Results for crystals that contain mercury: shear modulus, Poisson's ratio, transverse speed of sound and density

This table lists the shear modulus, Poisson's ratio, transverse speed of sound and density of 19 crystals that contain mercury, as calculated with PBEsol in VASP.

```
crystal         structure  shear modulus (GPa)  Poisson's ratio  transverse speed of sound (km/s)  density (g/cm³)
LaAlHg2           Heusler                  7.2           0.4505                             0.846            9.981
Hg4Te3S             P-43m                 11.4           0.3836                             1.206            7.847
Cd5HgSe3S3           P3m1                 16.0           0.3703                             1.676            5.701
Mg2Hg2Se3S           Fmm2                 14.8           0.3678                             1.625            5.618
Cd2HgTe2S            P3m1                 14.0           0.3606                             1.487            6.343
Cd5HgTe4Se2          P3m1                 13.6           0.3603                             1.486            6.118
ZnHg2S3             I-4m2                 20.2           0.3602                             1.735            6.700
Hg3Te2Se            I-4m2                 13.8           0.3600                             1.319            7.919
MgHgTe2              P3m1                 12.1           0.3590                             1.434            5.857
MgHg3Te4            P-43m                 12.9           0.3543                             1.370            6.872
ZnHg2Te3            I-4m2                 16.4           0.3354                             1.502            7.285
HgCdSe2            P4/mmm                 26.8           0.3340                             1.763            8.628
Zn3Hg2Te5           I-4m2                 19.0           0.3205                             1.681            6.728
HgSnTeSe             Pmm2                 16.5           0.3144                             1.442            7.954
Cu2HgI4             P-42m                 10.2           0.3078                             1.283            6.171
GaHgSbS               R3m                 24.0           0.3025                             1.920            6.512
Rb4HgP2              R-3m                  7.7           0.2936                             1.443            3.686
K4HgP2               R-3m                  9.0           0.2859                             1.778            2.847
LiHgP        half-Heusler                 35.3           0.2561                             2.229            7.110
```

Shear modulus ranges from 7.2 GPa for LaAlHg2 to 35.3 GPa for LiHgP. Where the transverse speed of sound is higher, the shear modulus tends to be higher too. One exception is K4HgP2: its transverse speed of sound is higher than that of HgSnTeSe (1.778 km/s against 1.442 km/s), yet its shear modulus is lower (9.0 GPa against 16.5 GPa). The transverse speed of sound of HgCdSe2 is 1.763 km/s, close to the 1.778 km/s of K4HgP2, yet the shear modulus is 26.8 GPa against 9.0 GPa.